For 9 crystals that contain copper, the table gives the effective electron mass, volume per atom and minimum direct gap as calculated with r2SCAN+rVV10 in the unnamed code.

```
crystal,electron mass (mₑ),volume per atom (Å³),minimum direct gap (eV)
AlGaCu2O4 (P-3m1),0.6,10.3,2.7
LuCuCl2F2 (P4mm),0.4,16.7,2.3
YCuCl2F2 (P4mm),0.4,16.9,2.3
AlInCu2O4 (P-3m1),0.6,11.6,1.8
Cu4SeO (P-43m),0.5,17.0,1.4
Y2TlCuS4 (Cmcm),0.6,22.6,1.4
RbY2CuS4 (Cmcm),0.7,23.0,1.3
CsY2CuS4 (Cmcm),0.6,23.9,1.2
NaY2CuS4 (Cmcm),0.7,21.3,1.2
```

As a rule, where the volume per atom is larger, the minimum direct gap is smaller. Compare YCuCl2F2 with AlInCu2O4: YCuCl2F2 has the larger volume per atom, 16.9 Å³ against 11.6 Å³, while its minimum direct gap of 2.3 eV is larger than the 1.8 eV of AlInCu2O4. For the 4 crystals that contain sulfur, the mean volume per atom is 22.7 Å³. For all others it is 14.5 Å³.